The table below lists the work function and net spin moment per atom of 15 films with (111) faces, all calculated with PBE in GPAW. The crystal structures had been relaxed beforehand with PBEsol.

```
crystal           crystal structure                     film  work function (eV)  net moment per atom (μB)
Co3W2Si4(111)                     –    9 Å, W at the surface                4.30                       0.1
La2MnGa3Cd3(111)                  –  10 Å, Cd at the surface                3.85                       0.3
CoCu3(111)               Cu3Au type                    6.1 Å                4.82                       0.3
Ni3Mo2Si4(111)                    –   9 Å, Mo at the surface                4.00                       0.5
CoRu(111)                         –   8 Å, Ru at the surface                5.18                       0.6
FeRu(111)                         –   8 Å, Ru at the surface                5.12                       0.6
Ni(111)                         fcc                    8.0 Å                5.11                       0.6
CoPt(111)                         –   8 Å, Pt at the surface                5.27                       1.0
AlCo3(111)               Cu3Au type                    8.1 Å                4.77                       1.0
Fe9Pt5Ru6(111)                    –  11 Å, Ru at the surface                5.19                       1.1
CoPd(111)                         –   9 Å, Co at the surface                4.78                       1.1
Co(111)                         fcc                   22.1 Å                5.09                       1.6
Fe6AuPt(111)                      –   8 Å, Au at the surface                4.94                       2.1
Fe3Pt(111)               Cu3Au type                   10.6 Å                4.94                       2.1
Fe(111)                         bcc                   10.5 Å                4.03                       2.2
```

In this table there is no clear relation between the net spin moment per atom and the work function. Splitting the table, the mean net spin moment per atom is 1.6 μB for the 5 crystals that contain iron and 0.7 μB for the remaining ones.